Band gap and formation energy of crystals of space group R3 that contain oxygen

For 8 crystals of space group R3 that contain oxygen, band gap and formation energy were calculated with PBEsol in Quantum ESPRESSO, and the table gives the results. The mean atomic mass is not a calculated result but follows from the formula.

```
crystal       mean atomic mass (u)  band gap (eV)  formation energy (eV/atom)
Li2Nb2Te3O3                  63.05          0.000                     −1.2507
Li2IrReO6                    48.83          0.172                     −1.5922
V2CuHO6                      26.24          0.423                     −1.7358
Ti2MnCuO6                    31.02          0.000                     −2.2942
Mg2SiSnO6                    29.14          3.226                     −2.4349
MgZnSi2O6                    24.18          4.573                     −2.5593
Sc2Al3In3O12                 35.37          3.074                     −2.6315
TiMnAl2O6                    25.28          0.842                     −2.7269
```

Where the band gap is larger, the formation energy is mostly lower. Mg2SiSnO6 and TiMnAl2O6 go against this tendency. The band gap of Mg2SiSnO6 is 3.226 eV and that of TiMnAl2O6 is 0.842 eV, but the formation energy of Mg2SiSnO6, −2.4349 eV/atom, is higher than that of TiMnAl2O6, −2.7269 eV/atom.